# Computed formation energy, density and volume per atom across crystals that contain germanium

For 14 crystals that contain germanium, formation energy, density and volume per atom were calculated with MACE at the MACE-MPA-0 level, and the results are collected below. As for the mean atomic mass, it is given by the formula rather than computed.

| crystal | structure | formation energy (eV/atom) | density (g/cm³) | mean atomic mass (u) | volume per atom (Å³) |
|---|---|---|---|---|---|
| Si3GeO8 | P3m1 | -2.6394 | 2.16 | 24 | 18.23 |
| ZrSiGeO6 | P2 | -2.6154 | 2.85 | 32 | 18.67 |
| Ge2SiN4 | Pm | -0.4562 | 4.56 | 33 | 11.93 |
| ZnGeO3 | R3c | -1.6296 | 6.21 | 37 | 9.94 |
| ZnGeSnO4 | Pmma | -1.4491 | 5.64 | 46 | 13.50 |
| HfGeO4 | P4/nbm | -2.7337 | 8.38 | 53 | 10.40 |
| Fe3Co6Si2Ge | P-3m1 | -0.2865 | 7.96 | 54 | 11.30 |
| Cr3Ge | Cmmm | 0.1797 | 7.66 | 57 | 12.40 |
| Co2Ge | P6_3/mmc | -0.1047 | 9.04 | 63 | 11.66 |
| WMoSi2Ge2 | Amm2 | -0.2159 | 9.24 | 80 | 14.41 |
| CeCu2Ge2 | I4/mmm | -0.4981 | 7.75 | 82 | 17.67 |
| HfNb3Ge4 | Pmmn | -0.2873 | 8.94 | 93 | 17.36 |
| ScAuGe | half-Heusler | -0.6684 | 8.47 | 105 | 20.55 |
| Ir2SiGe | P2_1/m | -0.5184 | 13.30 | 121 | 15.14 |

At 13.30 g/cm³, the density of Ir2SiGe is the highest in the set, while Si3GeO8 comes lowest with 2.16 g/cm³. Looking across the table, density and mean atomic mass tend to rise together, although the trend is not strict. The trend does not hold for WMoSi2Ge2 and ScAuGe. Although WMoSi2Ge2 has the higher density (9.24 g/cm³ against 8.47 g/cm³), its mean atomic mass is lower: 80 u against 105 u. Despite heavier atoms, ScAuGe is less dense than WMoSi2Ge2. Each atom of ScAuGe occupies 20.55 Å³, each of WMoSi2Ge2 only 14.41 Å³, and with density being mean atomic mass over volume per atom, this explains the result. Another exception concerns HfGeO4 and Cr3Ge. With 8.38 g/cm³ against 7.66 g/cm³, HfGeO4 has the higher density of the two, but its mean atomic mass (53 u) is lower than that of Cr3Ge (57 u). Since density is mean atomic mass divided by volume per atom, the larger volume per atom of Cr3Ge (12.40 Å³ against 10.40 Å³ for HfGeO4) makes it the less dense of the two, despite its heavier atoms. Averaged over the 5 crystals that contain oxygen, the density is 5.05 g/cm³, compared with 8.55 g/cm³ for all others.